The table below lists the calculated band gap and median optical transition energy of 16 crystals that contain oxygen, obtained with HSE06 in VASP. The mean atomic mass is not a calculated result: it follows directly from the formula.

| crystal | structure | band gap (eV) | mean atomic mass (u) | median optical transition energy (eV) |
|---|---|---|---|---|
| ZrSnPb2O6 | P4/mmm | 3.6 | 72.0 | 7.6 |
| MgSiO3 | Cmcm | 7.1 | 20.1 | 15.8 |
| Ba3PbO4 | Amm2 | 2.7 | 85.4 | 8.4 |
| Ba3CdO4 | Amm2 | 1.6 | 73.5 | 9.1 |
| Ba3SnO4 | Amm2 | 2.5 | 74.3 | 8.4 |
| BeO | P4_2/mnm | 9.2 | 12.5 | 16.5 |
| GeSnO4 | I-4 | 4.7 | 42.6 | 11.5 |
| SiO2 | P3_221 | 7.7 | 20.0 | 15.9 |
| TiO2 | I4_1/amd | 3.7 | 26.6 | 8.1 |
| TiGeO4 | I-4 | 6.2 | 30.7 | 10.3 |
| Sr2ZrSnO6 | P4/mmm | 4.4 | 48.1 | 10.8 |
| LaInO3 | cubic perovskite | 3.2 | 60.3 | 8.4 |
| Mg4ZnHgO6 | P-3m1 | 2.6 | 38.3 | 10.6 |
| K2TaNbO6 | R3m | 3.6 | 44.8 | 9.1 |
| Sr2TaAlO6 | Fm-3m | 5.2 | 47.9 | 11.5 |
| AlCuO2 | P6_3/mmc | 3.5 | 30.6 | 7.8 |

As a rule, though not without exceptions, a larger band gap goes together with a higher median optical transition energy in this table. Compare ZrSnPb2O6 with Ba3CdO4. With 3.6 eV against 1.6 eV, ZrSnPb2O6 has the larger band gap, and still its median optical transition energy is lower: 7.6 eV against 9.1 eV. At the top of the range stands BeO, with a median optical transition energy of 16.5 eV. At the bottom stands ZrSnPb2O6, with 7.6 eV.